For 7 crystals of space group I4/mmm, I ran PBE calculations in VASP 6.6.1 and collected the mean nearest-neighbour distance and formation energy in the table below. The mean atomic mass is given by the composition, so it does not come out of the calculations.

| crystal | mean atomic mass (u) | mean nearest-neighbour distance (Å) | formation energy (eV/atom) |
|---|---|---|---|
| Sn4As | 110.0 | 3.15 | 0.0892 |
| CoNi4Si10 | 38.3 | 2.33 | −0.3890 |
| Ta3Nb2C5 | 78.9 | 2.23 | −0.6333 |
| Zr3RuN4 | 53.8 | 2.22 | −1.1789 |
| RbKLa2Sn4O12 | 53.5 | 2.22 | −2.1002 |
| La2NiO4 | 57.2 | 2.15 | −2.6160 |
| MgIn2O4 | 45.4 | 1.98 | −1.4630 |

- There is a tendency for the formation energy to be higher where the mean nearest-neighbour distance is larger.
- RbKLa2Sn4O12 and MgIn2O4 go against this: the mean nearest-neighbour distance of RbKLa2Sn4O12 is larger (2.22 Å against 1.98 Å), yet its formation energy is lower (−2.1002 eV/atom against −1.4630 eV/atom).
- The formation energy ranges from −2.6160 eV/atom for La2NiO4 up to 0.0892 eV/atom for Sn4As.
- Ta3Nb2C5 and RbKLa2Sn4O12 have nearly the same mean nearest-neighbour distance (2.23 Å and 2.22 Å), but clearly different formation energies: −0.6333 eV/atom and −2.1002 eV/atom.